Calculated values: density of states near the Fermi level, density and volume per atom of crystals of three elements

Below are 15 crystals of three elements with their density of states near the Fermi level, density and volume per atom. The values come from calculations with r2SCAN, run in VASP. The mean atomic mass needs no calculation. The formula alone fixes it.

| crystal | structure | mean atomic mass (u) | DOS within 0.2 eV of the Fermi level (states/eV per atom) | density (g/cm³) | volume per atom (Å³) |
|---|---|---|---|---|---|
| ScInO3 | cubic perovskite | 41.55 | 0.41 | 5.3 | 13.012 |
| NbAl6W | C2/m | 54.83 | 0.39 | 6.0 | 15.272 |
| Ti2MoN3 | P-3m1 | 38.95 | 0.49 | 6.7 | 9.694 |
| Al3Ni4Sn | Im-3m | 54.30 | 0.33 | 7.1 | 12.681 |
| NdGaO3 | cubic perovskite | 52.39 | 1.51 | 7.7 | 11.338 |
| CoNiSi | P6_3/mmc | 48.57 | 0.70 | 7.7 | 10.505 |
| Fe3RhN | Pm-3m | 56.89 | 0.66 | 8.3 | 11.341 |
| Nb6InSn | Pm-3 | 98.87 | 1.44 | 8.8 | 18.653 |
| Y2NiIr | Heusler | 107.18 | 0.53 | 9.1 | 19.609 |
| HgPb2H6 | I4/mmm | 69.00 | 0.16 | 9.1 | 12.554 |
| TmNiAs | half-Heusler | 100.85 | 2.83 | 9.2 | 18.180 |
| LiZn2Pt | Heusler | 83.20 | 0.29 | 10.0 | 13.795 |
| RhIrMo6 | Pm-3 | 108.85 | 1.20 | 11.8 | 15.321 |
| TiRu2W | P4/mmm | 108.46 | 0.67 | 12.3 | 14.601 |
| InHgPt | P3m1 | 170.16 | 0.36 | 12.7 | 22.206 |

Crystals with a larger volume per atom mostly have a higher mean atomic mass too. ScInO3 and Fe3RhN go against this. The volume per atom of ScInO3 is larger, 13.012 Å³ against 11.341 Å³. Yet its mean atomic mass is lower, 41.55 u against 56.89 u. For volume per atom, NbAl6W and RhIrMo6 are close, at 15.272 Å³ and 15.321 Å³. For mean atomic mass they are far apart, at 54.83 u and 108.85 u.